Maximum zone-centre phonon frequency without LO shift and Young's modulus of crystals that contain silicon

The following table covers 8 crystals that contain silicon. Their maximum zone-centre phonon frequency without LO shift and Young's modulus are not measured values but results of SevenNet-0 calculations that I carried out with SevenNet 0.13.0. The mean atomic mass in the table is not a result of the calculations but follows from the chemical formula.

| crystal | structure | mean atomic mass (u) | max. phonon at Γ, no LO shift (cm⁻¹) | Young's modulus (GPa) |
|---|---|---|---|---|
| HfSiGe2O8 | Pmmm | 40 | 899 | 288.3 |
| ZrNbSi4 | P2/c | 49 | 337 | 136.1 |
| Ti3Co3Si2Ge | P-62m | 50 | 361 | 146.8 |
| SiGe | zinc blende | 50 | 331 | 83.1 |
| Ni6Pd2SiGe7 | Pm | 69 | 349 | 78.2 |
| Pd4Si3Ge | R3 | 73 | 322 | 36.0 |
| ZrTa5Si3C3 | Cm | 93 | 630 | 182.1 |
| HfTa5Si3C3 | Cm | 100 | 630 | 183.9 |

As a tendency, the Young's modulus and the maximum zone-centre phonon frequency without LO shift rise together: the crystals whose Young's modulus is higher are mostly those whose maximum zone-centre phonon frequency without LO shift is higher. Compared with Ni6Pd2SiGe7, ZrNbSi4 has a higher Young's modulus, 136.1 GPa against 78.2 GPa. Its maximum zone-centre phonon frequency without LO shift, however, is lower: 337 cm⁻¹ for ZrNbSi4 and 349 cm⁻¹ for Ni6Pd2SiGe7.